# Calculated band gaps of crystals that contain oxygen

Calculations with SIESTA at the WC level have now been completed for 9 crystals that contain oxygen, and the table gives their band gaps. Relaxation of the structures had been done with PBEsol before this step. The column of mean atomic masses follows from each formula and needs no calculation.

```
crystal	mean atomic mass (u)	band gap (eV)
ZrHfO4 (P2_1/m)	55.62	4.169
BaSrZr2O6 (I-42m)	50.34	3.462
LaScO3 (I4/mcm)	46.37	3.229
SrHf2SnO6 (P4/mmm)	65.93	2.961
ZnGa2O4 (spinel)	38.40	2.538
Sr2ZrSnO6 (P4/mmm)	48.12	2.486
HfAl2PbO6 (I-42m)	53.56	2.419
ZrTi2Pb3O9 (Cm)	63.50	2.084
TaNbVWO8 (Imm2)	53.05	0.000
```

Here, mean atomic mass seems unrelated to band gap. At 4.169 eV, the band gap of ZrHfO4 is the largest in the set, while TaNbVWO8 comes lowest with 0.000 eV.